Each row gives one of 12 crystals of space group Pm, with the mean nearest-neighbour distance and formation energy calculated with PET-MAD-S 1.6+D3(BJ) in UPET.

```
crystal      mean nearest-neighbour distance (Å)  formation energy (eV/atom)
Bi3SbTe6                                    3.05                      -0.256
AlGa3In4N8                                  1.99                      -0.495
BiSbTe2Se                                   2.91                      -0.271
GaIn3Se4                                    2.57                      -0.662
Al5GaP6                                     2.36                      -0.685
Ga4AsP3                                     2.36                      -0.484
Al5GaSb6                                    2.66                      -0.221
GaIn3Te4                                    2.73                      -0.448
ZnPb3SeS3                                   2.55                      -0.624
YAlGa3In3N8                                 1.99                      -0.668
Sb7AsS12                                    2.48                      -0.361
Al5GaAs6                                    2.45                      -0.572
```

At -0.221 eV/atom, the formation energy of Al5GaSb6 is the highest in the table. That of Al5GaP6, at -0.685 eV/atom, is the lowest. As a rule, the mean nearest-neighbour distance is larger where the formation energy is higher, with some exceptions. Ga4AsP3 has a higher formation energy than GaIn3Se4 (-0.484 eV/atom against -0.662 eV/atom). Its mean nearest-neighbour distance, at 2.36 Å, is nevertheless smaller than the 2.57 Å of GaIn3Se4. AlGa3In4N8 and Al5GaP6 form a further exception: AlGa3In4N8 has the higher formation energy (-0.495 eV/atom against -0.685 eV/atom), yet its mean nearest-neighbour distance is smaller than that of Al5GaP6 (1.99 Å against 2.36 Å). For the 4 crystals that contain antimony, the mean formation energy comes to -0.277 eV/atom. For the others it comes to -0.580 eV/atom.